Each row gives distance to the site's neighbours and change in volume per atom for one of 15 point defects in crystals that contain manganese. The numbers were calculated with PET-OMat-S, using UPET.

| crystal | crystal structure | defect | mean distance to neighbours (Å) | change in volume (%) |
|---|---|---|---|---|
| Na5MnO4 | Pmn2_1 | 6.25% N | 1.7407 | 0.3 |
| CaMn2O4 | Fddd | Co-doped, cell of 28 atoms | 1.9174 | −1.2 |
| VMnB2O6 | R-3 | Sb-doped, cell of 40 atoms | 2.0171 | 2.6 |
| Ba2MnO3 | C2/c | Cr-doped, cell of 24 atoms | 2.0646 | −0.9 |
| Mg3MnO4 | C2/m | Ni-doped, cell of 48 atoms | 2.1554 | −1.0 |
| MnNiP | P-62m | 11.1% Cu | 2.3034 | 0.5 |
| NaMnP | P4/nmm | 25% S | 2.3147 | 0.1 |
| Mn5Si3 | P6_3/mcm | 5% Co | 2.3731 | 0.0 |
| Mn3Si | Fm-3m | 16.7% Co | 2.4353 | 0.4 |
| Mn3Ni8Pt | P4/mmm | 6.25% Co | 2.5267 | 0.0 |
| MnNi2Sn | Heusler | 25% Sb | 2.5976 | 0.0 |
| MnPtSn | half-Heusler | Co-doped, cell of 24 atoms | 2.6476 | −0.4 |
| MnFe2Ni5Pt4 | P4mm | 10% Au | 2.6870 | 3.5 |
| Cs2MnTe2 | C2/c | Fe-doped, cell of 30 atoms | 2.7088 | −0.5 |
| MnPt7 | Fm-3m | Mg-doped, cell of 32 atoms | 2.8137 | 0.1 |

The largest change in volume per atom in the table belongs to MnFe2Ni5Pt4 with 10% Au, at 3.5 %. The smallest belongs to Co-doped CaMn2O4, at −1.2 %. Sorting by distance to the site's neighbours does not bring any clear order into the change in volume per atom. Co-doped MnPtSn has a distance to the site's neighbours of 2.6476 Å and MnFe2Ni5Pt4 with 10% Au one of 2.6870 Å. Their change in volume per atom values, −0.4 % and 3.5 %, lie well apart.